Below are 11 crystals that contain sulfur. For each one, unnamed-code calculations at the PBE level give the volume per atom and longitudinal speed of sound shown.

| crystal | volume per atom (Å³) | longitudinal speed of sound (km/s) |
|---|---|---|
| ScBSO2 (Cc) | 12.69 | 7.45 |
| CaTiSO2 (P3m1) | 14.23 | 6.93 |
| MgZn4S5 (R3m) | 20.74 | 5.41 |
| ZnBe3Te2S2 (R3m) | 19.99 | 5.30 |
| LaS (rock salt) | 25.44 | 4.92 |
| MnS (rock salt) | 16.48 | 4.91 |
| CdHgS2 (Pmn2_1) | 26.44 | 3.52 |
| Cd3TeSeS (Cm) | 30.44 | 3.45 |
| Sn2Se3S (R-3m) | 27.24 | 3.40 |
| Pb4Te2SeS (P2/m) | 31.83 | 3.16 |
| Ge3SnTe2SeS (Pm) | 26.95 | 2.94 |

The volume per atom ranges from 12.69 Å³ for ScBSO2 up to 31.83 Å³ for Pb4Te2SeS. You can see a tendency for the volume per atom to be smaller where the longitudinal speed of sound is higher. MgZn4S5 and MnS go against the tendency. The longitudinal speed of sound of MgZn4S5 is higher (5.41 km/s, compared with 4.91 km/s), and still its volume per atom is larger: 20.74 Å³ compared with 16.48 Å³. LaS (4.92 km/s) and MnS (4.91 km/s) hardly differ in longitudinal speed of sound. Their volume per atom values, 25.44 Å³ and 16.48 Å³, differ clearly. Keep in mind that the calculations say nothing about whether each crystal can actually be made, and some exist only on paper.